This table holds calculated values of the maximum atomic spin moment and maximum gap near the Fermi level for 10 point defects in crystals that contain nitrogen. All calculations used PBE and were run in SIESTA. Before these calculations, the structures had been relaxed with PBEsol.

```
crystal      crystal structure                                                                      defect  max. spin moment of an atom (μB)  max. gap near the Fermi level (eV)
CrH12IN4Cl2               C2/m                                                  Se-doped, cell of 40 atoms                               2.8                                 1.3
SiGe3Sn2N8                  Pm                                  Ge vacancy (site 3 of 3), cell of 27 atoms                               0.8                                 0.3
Si3Ge3N8                   P-6                                                Ge vacancy, cell of 27 atoms                               0.8                                 2.6
Zr3Ge3N8                    R3                                                  Sc-doped, cell of 28 atoms                               0.4                                 1.8
AlB5N6                      R3                                   B vacancy (site 1 of 3), cell of 47 atoms                               0.3                                 4.7
SiGeN2O                     Cm                                                                      25% Al                               0.3                                 3.1
Al3BN4                   P-42m  Li interstitial, +2.4% biaxial strain in the (001) plane, cell of 33 atoms                               0.2                                 1.4
ZrHf2Si3N8                  P1                                   N vacancy (site 1 of 8), cell of 27 atoms                               0.2                                 0.8
Mg2SiGeN4                 P2_1                                                  Ga-doped, cell of 32 atoms                               0.2                                 3.2
YScIn2N4                   R3m                                                  Ba-doped, cell of 32 atoms                               0.1                                 0.8
```

Se-doped CrH12IN4Cl2 has the largest maximum atomic spin moment in the table, 2.8 μB, and Ba-doped YScIn2N4 the smallest, 0.1 μB. Sorting by the maximum gap near the Fermi level does not put the maximum atomic spin moment in any recognisable order here.